### Selected crystals that contain indium and their calculated band gap and formation energy

For 8 crystals that contain indium, the band gap and formation energy given here were obtained from calculations with PBEsol, performed in GPAW 26.7.0. The mean atomic mass follows from the formula of each compound and is included for reference, not as a calculated result.

```
crystal       structure  band gap (eV)  mean atomic mass (u)  formation energy (eV/atom)
In2Au         CdI2 type            0.0                   142                     −0.1368
Al2In4Sb3As3       Pmm2            0.0                    92                     −0.1564
InPd2Sb          P4/mmm            0.0                   112                     −0.3723
Al5InP6              Cm            1.5                    36                     −0.5158
Sc2GaInS6         P-6m2            0.2                    47                     −1.1318
Y2ScInN4           P4mm            0.3                    49                     −1.3625
Ce2InO2          I4/mmm            0.0                    85                     −2.3848
Sc2InF9            Cmmm            5.7                    31                     −3.4716
```

Among the crystals in the table, 3 contain scandium. Their mean band gap is 2.1 eV, compared with 0.3 eV for the remainder. A higher mean atomic mass is, for the most part, accompanied by a smaller band gap. One deviation concerns Y2ScInN4 and Sc2GaInS6. The mean atomic mass is higher for Y2ScInN4, at 49 u against 47 u, but the band gap of Y2ScInN4, 0.3 eV, is larger than that of Sc2GaInS6, 0.2 eV. Band gaps calculated with PBEsol are generally smaller than measured values.